The mean nearest-neighbour distance and density given here for 15 crystals that contain magnesium were calculated, with PET-OMat-S as the method and UPET as the code. Keep in mind that the mean atomic mass comes from the formula alone, not from the calculations.

```
crystal       structure  mean atomic mass (u)  mean nearest-neighbour distance (Å)  density (g/cm³)
MgPt              P2_13                 109.7                               2.6679            11.06
Lu2MgSe4         spinel                  98.6                               2.6692             6.00
La2MgGe2         P4/mbm                  89.5                               2.8938             5.67
Mg4Te3Se             Cm                  69.9                               2.7133             3.57
Mg3Te2Se           C2/m                  67.8                               2.8649             4.55
MgAg2HgAs2S6         P1                  65.2                               2.3745             4.68
CaMgTa2N4         I-4m2                  60.3                               2.2078             8.94
MgReS4             P2/m                  56.5                               2.3530             5.23
MgHfCdGeO6           R3                  48.4                               1.9899             7.05
Mg2ZnCdS4          P3m1                  44.3                               2.4406             3.18
MgScInC2          P-4m2                  41.6                               2.3038             4.22
Mg2CdN2           P-3m1                  37.8                               2.2010             4.81
MgCuO2           Pmn2_1                  30.0                               1.9606             4.15
MgZnAl3GaO8         R3m                  26.3                               1.9477             4.36
CaMgHN             Imma                  19.8                               2.1704             2.40
```

In most cases, the crystal with the higher mean atomic mass also has the larger mean nearest-neighbour distance. Compare MgPt and Mg3Te2Se: MgPt has a higher mean atomic mass, 109.7 u against 67.8 u, and still its mean nearest-neighbour distance of 2.6679 Å is smaller than the 2.8649 Å of Mg3Te2Se. At the top of the range in mean nearest-neighbour distance sits La2MgGe2 with 2.8938 Å, and at the bottom MgZnAl3GaO8 with 1.9477 Å.